**Table of mean nearest-neighbour distance, density and formation energy for crystals that contain vanadium**

The table lists the mean nearest-neighbour distance, density and formation energy of 12 crystals that contain vanadium, all calculated with revPBE in SIESTA.

```
crystal,structure,mean nearest-neighbour distance (Å),density (g/cm³),formation energy (eV/atom)
Ta3V2CrC6,P-6,2.05,9.573,-0.0365
TaVC2,P-6,2.08,9.486,-0.0631
VCo2Ni2Mo,C2,2.54,8.785,-0.0588
VCoNi3Mo,C2,2.55,8.744,-0.1076
VNi4Mo,C2/m,2.55,8.701,-0.1609
VMoN2,P-3m1,2.11,7.618,-0.8138
V12FeCoNi2,Fm-3,2.40,6.788,-0.1666
VInO4,Cmcm,1.81,4.391,-2.0541
Sr2VSbO6,Pm,2.02,4.370,-2.3031
VWO5,I4mm,1.84,4.368,-2.0087
TiVSi4,Amm2,2.50,4.190,-0.3931
VMoO5,I4mm,1.83,3.179,-1.9219
```

The density ranges from 3.179 g/cm³ for VMoO5 to 9.573 g/cm³ for Ta3V2CrC6. Crystals with a higher density mostly have a higher formation energy as well. Compare VInO4 with TiVSi4: a higher density for VInO4 (4.391 g/cm³ against 4.190 g/cm³) comes with a lower formation energy (-2.0541 eV/atom against -0.3931 eV/atom). These results say nothing about whether each crystal can be made, and some of the crystals exist only on paper.